### Computed maximum shift of a host atom, defect formation energy and outward shift of the neighbours of selected point defects in crystals that contain molybdenum

I calculated the maximum shift of a host atom, defect formation energy and outward shift of the neighbours for 10 point defects in crystals that contain molybdenum with SevenNet-l3i5, using SevenNet, and list the results below.

| crystal | crystal structure | defect | max. shift of a host atom (Å) | defect formation energy (eV) | mean outward shift of neighbours (Å) |
|---|---|---|---|---|---|
| AlGaMo6 | Pm-3 | Al-on-Ga antisite, cell of 32 atoms | 0.003 | −0.27 | −0.002 |
| TaMo3 | R-3m | Ta-on-Mo antisite, cell of 32 atoms | 0.031 | −0.43 | 0.025 |
| VCo2MoSi2 | P-4m2 | Co-on-V antisite, cell of 24 atoms | 0.068 | 1.19 | 0.005 |
| Fe3Mo3N | Fd-3m | Fe vacancy (6-fold site), cell of 27 atoms | 0.110 | 2.07 | −0.101 |
| MoP | WC type | Mo vacancy, cell of 35 atoms | 0.119 | −0.33 | −0.003 |
| CrW2MoN4 | Cm | N vacancy (next to 3 Cr and 3 W), cell of 23 atoms | 0.133 | 1.39 | −0.010 |
| TaWMo2N4 | P3m1 | Ta vacancy, cell of 31 atoms | 0.134 | 0.83 | 0.052 |
| Ta2WMoN4 | P3m1 | Ta vacancy (site 2 of 2), cell of 31 atoms | 0.179 | 1.33 | 0.052 |
| Ti3Al2Mo3C4 | P3m1 | Ti vacancy (site 2 of 3), cell of 47 atoms | 0.182 | 3.53 | 0.031 |
| MoAs | P6_3/mmc | As vacancy, cell of 31 atoms | 0.450 | 1.29 | −0.279 |

There is no evident tendency linking outward shift of the neighbours and defect formation energy among these entries. Taking only the 3 crystals that contain tantalum, the mean outward shift of the neighbours is 0.043 Å, compared with −0.051 Å for all other entries. Each defect is neutral, and its energy assumes that atoms are exchanged with the pure elements.